## Crystals of space group P3m1 that contain carbon: density and lattice parameter a

The following table contains calculated values: the density and lattice parameter a of 13 crystals of space group P3m1 that contain carbon, obtained with LDA in VASP 6.6.1.

| crystal | density (g/cm³) | a (Å) |
|---|---|---|
| TaNbMo2C2 | 10.597 | 3.07 |
| TiTa3C4 | 9.956 | 3.39 |
| GeSnPb4C2 | 8.924 | 3.61 |
| WSiC2 | 8.680 | 3.07 |
| HfSiSnC | 8.100 | 3.19 |
| Nb3VCN3 | 7.764 | 2.91 |
| GeSn6C5 | 6.807 | 3.59 |
| Sn3C | 6.717 | 3.42 |
| Ge3C | 5.758 | 3.57 |
| Si5SnPbC5 | 5.521 | 3.09 |
| MoSiC2 | 5.480 | 3.08 |
| Si5Ge6C | 4.182 | 3.78 |
| Si3C | 2.795 | 3.35 |

Knowing the density of a crystal in this table does not allow a reliable estimate of its lattice parameter a. Along Si3C 3.35 Å, Ge3C 3.57 Å, Sn3C 3.42 Å, where one element descends its group, the lattice parameter a does not move steadily up or down. The lattice parameter a ranges from 2.91 Å for Nb3VCN3 to 3.78 Å for Si5Ge6C.